The effective hole mass and band gap given below were computed for 8 crystals that contain lead at the PBE level, with GPAW used for all runs. Structural relaxation was done separately with PBEsol, and the relaxed structures were used as input. It should be kept in mind that PBE usually underestimates band gaps compared with measurement.

```
crystal	structure	hole mass (mₑ)	band gap (eV)
ZnPbS2	P-4m2	0.566	0.64
ZnPb3Se4	P3m1	0.505	0.71
BaSn2PbO6	Amm2	1.411	1.16
Ba2TiPbO6	Fm-3m	1.151	1.60
PbSb2O6	P-31m	0.679	1.97
Sn3PbF8	Pm-3m	2.968	3.22
BaW2PbO8	I-4	2.739	3.61
PbF2	Pnma	1.731	4.24
```

On the whole, band gap increases along with effective hole mass: where the effective hole mass is larger, the band gap is usually larger too. A counterexample is given by BaSn2PbO6 and PbSb2O6. Although BaSn2PbO6 has the larger effective hole mass (1.411 mₑ against 0.679 mₑ), a smaller band gap is obtained for it (1.16 eV against 1.97 eV). Likewise, for Sn3PbF8 and PbF2 the effective hole mass is larger for Sn3PbF8 (2.968 mₑ against 1.731 mₑ), while the band gap of Sn3PbF8 is smaller (3.22 eV against 4.24 eV). Of all entries, Sn3PbF8 has the largest effective hole mass, at 2.968 mₑ, while ZnPb3Se4 has the smallest effective hole mass, at 0.505 mₑ.